We run the unnamed code with r2SCAN+rVV10 on 11 point defects in crystals that contain antimony and report their calculated change in volume per atom, substitution energy and distance to the site's neighbours in the table.

| crystal | crystal structure | defect | change in volume (%) | substitution energy (eV) | mean distance to neighbours (Å) |
|---|---|---|---|---|---|
| Ge2Sb2Te5 | P-3m1 | Hf-doped, cell of 36 atoms | -0.4 | -1.61 | 2.9037 |
| Bi3SbTe6 | R3m | Hf-doped, cell of 40 atoms | -0.3 | -1.19 | 2.9178 |
| AgSbS | Pnma | O-doped, cell of 24 atoms | -3.2 | -0.45 | 2.2401 |
| SbI3 | R-3 | Pb-doped, −0.5% biaxial strain in the (0001) plane, cell of 32 atoms | 0.0 | -0.18 | 3.1649 |
| SnSb2Te2Se2 | R3m | In-doped, cell of 28 atoms | -1.4 | -0.13 | 2.7498 |
| SnSb2Te4 | R-3m | Al-doped, cell of 28 atoms | -2.1 | 0.32 | 2.9423 |
| NaCdSb | Pnma | In-doped, cell of 24 atoms | 0.7 | 0.52 | 2.9300 |
| GaInSb2 | P3m1 | Cd-doped, cell of 36 atoms | -0.7 | 0.53 | 2.7594 |
| GeSb4Te7 | P-3m1 | Si-doped, cell of 48 atoms | -1.8 | 0.78 | 2.9675 |
| Sb2S3 | Pnma | Pt-doped, cell of 40 atoms | -1.7 | 1.07 | 2.3041 |
| GaInSbAs | Pmm2 | Si-doped, cell of 32 atoms | 0.2 | 1.30 | 2.5280 |

Across the table, the substitution energy gives no clear guide to the distance to the site's neighbours.

The energies given are for neutral defects and for exchange of atoms with the pure elements.